**A table of maximum zone-centre phonon frequency without LO shift, effective electron mass and minimum optical phonon frequency for crystals of space group Imm2**

The maximum zone-centre phonon frequency without LO shift, effective electron mass and minimum optical phonon frequency in this table came from PBE calculations run in VASP 6.6.1, one for each of the 7 crystals of space group Imm2.

\begin{tabular}{lrrr}
\hline
crystal & max. phonon at Γ, no LO shift (cm⁻¹) & electron mass (mₑ) & min. optical phonon at Γ (cm⁻¹) \\
\hline
B3PN2 & 984.41 & 0.33 & 369 \\
Si2SnC3 & 808.85 & 0.29 & 192 \\
Ga2BAs3 & 586.42 & 0.25 & 76 \\
Ga4InP5 & 364.32 & 0.09 & 68 \\
MgZn2TeS2 & 332.47 & 0.16 & 58 \\
Zn5TeSeS3 & 300.00 & 0.12 & 46 \\
Zn2CdHg2S5 & 301.02 & 0.08 & 24 \\
\hline
\end{tabular}

On the whole, effective electron mass and minimum optical phonon frequency moved together here. Where the effective electron mass was larger, the minimum optical phonon frequency was mostly higher. MgZn2TeS2 and Ga4InP5 were among the cases that broke the trend. With 0.16 mₑ, MgZn2TeS2 had an effective electron mass that was larger than the 0.09 mₑ of Ga4InP5, and still its minimum optical phonon frequency of 58 cm⁻¹ was lower than the 68 cm⁻¹ of Ga4InP5. Among the 3 crystals that contain sulfur, the average effective electron mass was 0.12 mₑ, against 0.24 mₑ among all the others.